For 9 point defects in crystals that contain selenium, we calculated the change in volume per atom and distance to the site's neighbours with r2SCAN+D3(BJ) in VASP, and the results are collected below.

| crystal | crystal structure | defect | change in volume (%) | mean distance to neighbours (Å) |
|---|---|---|---|---|
| PtSe2 | CdI2 type | 5.56% P | −2.4 | 2.399 |
| W2Mo2Se3S5 | P3m1 | Cl-doped, cell of 36 atoms | 0.0 | 2.538 |
| PtSnSe2S2 | P3m1 | Nb-doped, cell of 24 atoms | −0.8 | 2.550 |
| WMoSe2S2 | R3m | Br-doped, cell of 24 atoms | 0.9 | 2.635 |
| Mo4Se7S | P3m1 | 8.33% Sb | 2.6 | 2.661 |
| TiSe5 | Cmcm | 5% Te | 1.4 | 2.710 |
| HgSe | P3_221 | Bi-doped, cell of 24 atoms | 2.2 | 2.754 |
| NbSe2 | P6_3/mmc | I-doped, cell of 24 atoms | 2.7 | 2.855 |
| Bi3TeSe2 | P3m1 | 25% Cl | 1.2 | 2.929 |

On the whole, crystals with a larger distance to the site's neighbours also have a larger change in volume per atom, though the trend is not strict. Comparing Bi3TeSe2 with 25% Cl and Mo4Se7S with 8.33% Sb shows an exception. The distance to the site's neighbours is larger for Bi3TeSe2 with 25% Cl (2.929 Å) than for Mo4Se7S with 8.33% Sb (2.661 Å). The change in volume per atom, however, is smaller for Bi3TeSe2 with 25% Cl (1.2 %) than for Mo4Se7S with 8.33% Sb (2.6 %). Of all the entries, I-doped NbSe2 comes out with the largest change in volume per atom (2.7 %) and PtSe2 with 5.56% P with the smallest change in volume per atom (−2.4 %).